# Calculated lattice parameter a and Poisson's ratio, crystals of space group P3m1 that contain tellurium

Runs in UPET with PET-OMat-S+D3(BJ) gave the lattice parameter a and Poisson's ratio of the 14 crystals of space group P3m1 that contain tellurium listed in the table.

| crystal | a (Å) | Poisson's ratio |
|---|---|---|
| Mo4Te3Se5 | 3.3610 | 0.2183 |
| Ga3InTe4 | 4.1489 | 0.2533 |
| Ga7InTe3Se5 | 3.9250 | 0.2550 |
| Ga4Te2SeS | 3.8977 | 0.2597 |
| In4TeSe2S | 4.0784 | 0.2778 |
| ZnBeTeSe | 3.9635 | 0.2811 |
| GaIn3Te2S2 | 4.0507 | 0.2846 |
| Al2TeSe | 3.9119 | 0.3079 |
| Zn4Te3Se | 4.2250 | 0.3136 |
| Zn3Cd3Te5S | 4.3666 | 0.3378 |
| Mg3Zn3Te5S | 4.3214 | 0.3415 |
| ZnCdTe2 | 4.4374 | 0.3428 |
| ZnCdHgTe3 | 4.5078 | 0.3463 |
| MgZnCd2Te4 | 4.5022 | 0.3555 |

ZnCdHgTe3 came out with the largest lattice parameter a (4.5078 Å), while Mo4Te3Se5 had the smallest lattice parameter a (3.3610 Å). The table showed a tendency for the lattice parameter a to be larger in crystals whose Poisson's ratio was higher. One case ran the other way: Al2TeSe, with the higher Poisson's ratio (0.3079 against 0.2533 for Ga3InTe4), had a lattice parameter a of 3.9119 Å, smaller than the 4.1489 Å of Ga3InTe4. Averaged over the 4 crystals that contain cadmium, the lattice parameter a was 4.4535 Å, against 3.9884 Å for the rest. Calculations like these do not tell whether a crystal can be made. Some of the crystals listed exist only on paper.